# Computed elastic constant C44, density, transverse speed of sound and elastic constant C13 of crystals that contain aluminium

Below you will find 8 crystals that contain aluminium with their elastic constant C44, density, transverse speed of sound and elastic constant C13, all of them computed with PBEsol in Quantum ESPRESSO.

```
crystal    structure  C44 (GPa)  density (g/cm³)  transverse speed of sound (km/s)  C13 (GPa)
ScAl2InN4       R-3m        133              5.6                               5.2         93
Al2PN           R-3m         78              3.5                               4.0        104
Sc2AlN3         P3m1         33              3.4                               3.9        100
Al2Os         I4/mmm        195              9.8                               3.9        123
Al2AsP          P3m1         33              3.1                               3.7         41
AlCuRh2       P4/mmm        135              9.6                               3.0        182
Al2SbAs          R3m         29              4.0                               2.9         33
Al2HgTe4         I-4         26              5.7                               1.7         25
```

As a rule, a higher elastic constant C44 goes with a higher elastic constant C13 in this table, with some exceptions. This does not hold for ScAl2InN4 and Al2PN. Although ScAl2InN4 has a higher elastic constant C44, 133 GPa against 78 GPa, its elastic constant C13 of 93 GPa is lower than the 104 GPa of Al2PN. Compare ScAl2InN4 and AlCuRh2. Their elastic constants C44 are 133 GPa and 135 GPa, nearly equal, but their elastic constants C13 are 93 GPa and 182 GPa.